For 8 crystals of space group Cc, we calculated the net spin moments per atom with r2SCAN, using VASP, and the results are collected in the table below. Before these calculations, the structures had been relaxed with PBE+U. The mean atomic mass in the table is not a calculated result, but follows directly from the chemical formula.

| crystal | mean atomic mass (u) | net moment per atom (μB) |
|---|---|---|
| Cs2KFe2O4 | 53.40 | 1.0 |
| V2CoO5 | 30.10 | 0.6 |
| Na2Cr2Al2O7 | 24.30 | 0.5 |
| BaCoAgF6 | 46.46 | 0.4 |
| Rb3Ni2O4 | 48.64 | 0.0 |
| Li2NbFe3O8 | 28.74 | 0.0 |
| ScFeO3 | 29.76 | 0.0 |
| VCdCu5O6 | 44.39 | 0.0 |

The data give no clear sign that the mean atomic mass depends on the net spin moment per atom in this set.